# Mean nearest-neighbour distance and surface energy across films with (100) faces

We calculate the mean nearest-neighbour distance and surface energy of 8 films with (100) faces with PET-MAD-S 1.6, using UPET, and collect the results below.

| crystal | crystal structure | film | mean nearest-neighbour distance (Å) | surface energy (J/m²) |
|---|---|---|---|---|
| ZrTi5N6(100) | C2/m | 19.2 Å | 2.09 | 1.61 |
| PbBrF(100) | P4/nmm | 6.2 Å | 2.62 | 0.39 |
| BaZnAsF(100) | P4/nmm | 8.4 Å | 2.51 | 0.67 |
| TiGe2(100) | Fddd | 3.8 Å | 2.51 | 1.43 |
| CoSbS(100) | Pmn2_1 | 9.0 Å | 2.25 | 1.13 |
| TiNb3N4(100) | Imm2 | 5.9 Å | 2.08 | 3.30 |
| BaCdAsF(100) | P4/nmm | 4.4 Å | 2.57 | 0.63 |
| WMoC(100) | I-4m2 | 8.6 Å | 2.07 | 2.37 |

At 2.62 Å, the mean nearest-neighbour distance of PbBrF(100) is the largest in the set. WMoC(100) has the smallest, 2.07 Å. In general, where the mean nearest-neighbour distance is larger, the surface energy is lower. The trend fails for TiGe2(100) against CoSbS(100): TiGe2(100) leads in mean nearest-neighbour distance (2.51 Å against 2.25 Å), but its surface energy is higher (1.43 J/m² against 1.13 J/m²). Similar mean nearest-neighbour distances, 2.09 Å for ZrTi5N6(100) and 2.08 Å for TiNb3N4(100), go with distinct surface energies, 1.61 J/m² and 3.30 J/m².